Sheets that contain sulfur: band gap and layer spacing

For 10 sheets that contain sulfur, the table gives band gap and layer spacing as calculated with LDA in VASP 6.6.1.

```
crystal                              form  band gap (eV)  layer spacing (Å)
GaS                              3 layers           1.75              7.634
WS2                              3 layers           1.12              6.089
Sn3Se2S4                         2 layers           1.08              5.777
ZrS2       turned 180°, S over a deeper S           0.87              5.755
ZrSeS                            2 layers           0.38              5.727
HfSeS                            5 layers           0.32              5.851
NbSeS                 parallel, Se over S           0.00              6.543
HfSnSe2S2                        2 layers           0.00              5.875
HfSnSeS3                         2 layers           0.00              5.817
TaS2                             4 layers           0.00              5.730
```

A clear contrast appears between Sn3Se2S4 and TaS2: nearly equal in layer spacing (5.777 Å, 5.730 Å), they differ in band gap (1.08 eV, 0.00 eV). Across the table, the layer spacing and the band gap vary without a clear connection. For the 6 crystals that contain selenium, the mean band gap comes to 0.30 eV. The other crystals give a mean of 0.94 eV.